Below are the elastic constant C11, formation energy and Debye temperature of 7 crystals that contain oxygen. None of these numbers are measured. They come from SevenNet-l3i5 calculations done in SevenNet 0.13.0.

| crystal | structure | C11 (GPa) | formation energy (eV/atom) | elastic Debye temperature (K) |
|---|---|---|---|---|
| Al4CN2O | I-42m | 233 | -1.3499 | 792.60 |
| AlIrO4 | I4_1md | 456 | -1.6456 | 566.84 |
| ScAlCu2O4 | P-3m1 | 200 | -2.1632 | 484.96 |
| Ba2GaSbO6 | P4/mmm | 252 | -2.1258 | 484.94 |
| AlGaIn2O4 | P-3m1 | 218 | -1.7196 | 434.07 |
| Ca6SiSnO2 | P4/mmm | 111 | -1.5497 | 391.11 |
| Sr2CdSi2O7 | P-42_1m | 121 | -2.6867 | 353.33 |

The highest Debye temperature in the table belongs to Al4CN2O (792.60 K), and the lowest to Sr2CdSi2O7 (353.33 K). If you compare elastic constants C11 and Debye temperatures, the crystals with the higher elastic constants C11 mostly also have the higher Debye temperatures. AlIrO4 goes against this. Its elastic constant C11 is higher than that of Al4CN2O (456 GPa against 233 GPa), yet its Debye temperature is lower (566.84 K against 792.60 K). If you take only the 4 crystals that contain aluminium, their mean Debye temperature is 569.62 K. For the others it is 409.79 K.